### Volume per atom and density for crystals that contain caesium

The table lists the volume per atom and density of 11 crystals that contain caesium, calculated with PET-OMAD-S in UPET 0.3.1. Mean atomic mass: from the formula, not computed.

| crystal | mean atomic mass (u) | volume per atom (Å³) | density (g/cm³) |
|---|---|---|---|
| CsRbIBr (P4/mmm) | 106.3 | 48.57 | 3.63 |
| Cs2YAsSe (P-6m2) | 101.7 | 43.35 | 3.90 |
| Cs2TeI6 (Fm-3m) | 128.3 | 43.23 | 4.93 |
| Cs2Ba2BrCl5 (Cmmm) | 79.8 | 42.77 | 3.10 |
| CsCaBr3 (P6_3/mmc) | 82.5 | 36.17 | 3.79 |
| CsW2Se6 (Fd-3m) | 108.3 | 30.94 | 5.81 |
| CsGeCl3 (cubic perovskite) | 62.4 | 28.32 | 3.66 |
| CsLuS2 (P6_3/mmc) | 93.0 | 26.79 | 5.76 |
| CsMg2TlCl6 (P-6m2) | 59.9 | 26.17 | 3.80 |
| Cs2SiF6 (Fm-3m) | 45.3 | 19.20 | 3.92 |
| CsHgF3 (cubic perovskite) | 78.1 | 19.07 | 6.80 |

Where the mean atomic mass is higher, the volume per atom is usually larger too. One case against the trend: for Cs2TeI6 the mean atomic mass is 128.3 u and the volume per atom is 43.23 Å³, for CsRbIBr the mean atomic mass is 106.3 u and the volume per atom is 48.57 Å³. The higher mean atomic mass here comes with the smaller volume per atom. CsRbIBr and CsW2Se6 have nearly the same mean atomic mass (106.3 u and 108.3 u) but clearly different volume per atom (48.57 Å³ and 30.94 Å³). CsHgF3 sits at the bottom in volume per atom with 19.07 Å³. CsRbIBr sits at the top with 48.57 Å³.